Overview of volume per atom, density of states near the Fermi level and density in crystals that contain molybdenum

For 17 crystals that contain molybdenum, the volume per atom, density of states near the Fermi level and density were calculated with r2SCAN using the unnamed code, and the results are given below.

\begin{tabular}{lrrrr}
\hline
crystal & structure & volume per atom (Å³) & DOS within 0.2 eV of the Fermi level (states/eV per atom) & density (g/cm³) \\
\hline
VMoN2 & Pnnm & 9.310 & 0.5 & 7.80 \\
NbMo5 & P4/mmm & 15.991 & 0.5 & 9.91 \\
NbMoSi4 & C2/m & 13.988 & 0.3 & 5.96 \\
AgMo & R-3m & 16.243 & 0.7 & 10.42 \\
Al2W3Mo3 & R32 & 15.234 & 0.4 & 12.17 \\
RuMoN & P4/nmm & 11.426 & 0.7 & 10.22 \\
Al3Mo & P4/mmm & 15.548 & 0.4 & 4.72 \\
TiVIrMo & F-43m & 14.422 & 0.3 & 11.14 \\
Ta2WMoC4 & Pmm2 & 10.924 & 0.5 & 13.11 \\
Al6CoCuMo & I4mm & 16.277 & 0.4 & 4.31 \\
VMoC2 & R-3m & 9.639 & 0.6 & 7.36 \\
TaWMo2N4 & Pmm2 & 10.284 & 0.5 & 12.37 \\
Al6CuIrMo & I4mm & 17.010 & 0.4 & 5.57 \\
Ta6Mo & C2/m & 17.665 & 1.1 & 15.87 \\
Mo3B2 & P4/mbm & 11.361 & 0.5 & 9.05 \\
WMo & Pmm2 & 15.776 & 0.5 & 14.73 \\
Ti3MoSi2 & Fmm2 & 15.041 & 0.7 & 5.44 \\
\hline
\end{tabular}

The data give no sign of a clear connection between density and volume per atom. The workflow computes density as mean atomic mass over volume per atom. For mass in u and volume in Å³, the factor 1.6605 converts the result to g/cm³. Whether each of these crystals can be made is not shown by calculations of this kind. Some of them exist only on paper.